Calculated with r2SCAN in the unnamed code: outward shift of the neighbours and maximum shift of a host atom for 7 cadmium vacancies.

```
crystal	crystal structure	defect	mean outward shift of neighbours (Å)	max. shift of a host atom (Å)
MgCd3Se4	R-3m	Cd vacancy (site 1 of 2), cell of 31 atoms	0.04	0.103
Cd3Pd	Cu3Au type	Cd vacancy, cell of 31 atoms	-0.06	0.145
Cd3Se2S	Cm	Cd vacancy (site 6 of 6), cell of 35 atoms	-0.09	0.197
Cd3Hg2S5	R3m	Cd vacancy (site 3 of 3), cell of 29 atoms	-0.11	0.216
CdTe	wurtzite	Cd vacancy, cell of 35 atoms	-0.20	0.252
Zn2CdTe3	P3m1	Cd vacancy, cell of 23 atoms	-0.24	0.274
CdSnAs2	P-4m2	Cd vacancy, cell of 31 atoms	-0.34	0.373
```

Ordered by maximum shift of a host atom, the crystals fall in exactly the reverse order of that by outward shift of the neighbours. The Cd vacancy in CdSnAs2 has the largest maximum shift of a host atom at 0.373 Å. The Cd vacancy in MgCd3Se4 has the smallest maximum shift of a host atom at 0.103 Å.